**Crystals of two elements: bulk modulus, Debye temperature and shear modulus**

Calculations with PET-OMat-S in UPET give the bulk modulus, Debye temperature and shear modulus shown here. The set holds 12 crystals of two elements.

| crystal | structure | bulk modulus (GPa) | elastic Debye temperature (K) | shear modulus (GPa) |
|---|---|---|---|---|
| SnBi | rock salt | 49 | 140 | 15 |
| AgSn3 | P-6m2 | 51 | 146 | 12 |
| Si9Sn | I-4 | 80 | 514 | 54 |
| ThNi | Pnma | 85 | 171 | 22 |
| PdSi | CsCl type | 166 | 205 | 17 |
| Co5Pd3 | C2/m | 167 | 399 | 79 |
| ZrO2 | P4_2/nmc | 169 | 465 | 58 |
| Co4Pt5 | I4/mmm | 180 | 315 | 84 |
| AlPt4 | I4/m | 218 | 208 | 41 |
| CuIr | WC type | 222 | 317 | 80 |
| OsO3 | ReO3 type | 226 | 563 | 120 |
| WN2 | P-6m2 | 346 | 653 | 215 |

In most cases, the bulk modulus is higher when the shear modulus is higher. This is a tendency, not a law. Co5Pd3 goes against this. Its shear modulus is higher than that of AlPt4, 79 GPa against 41 GPa. Yet its bulk modulus is lower: 167 GPa against 218 GPa.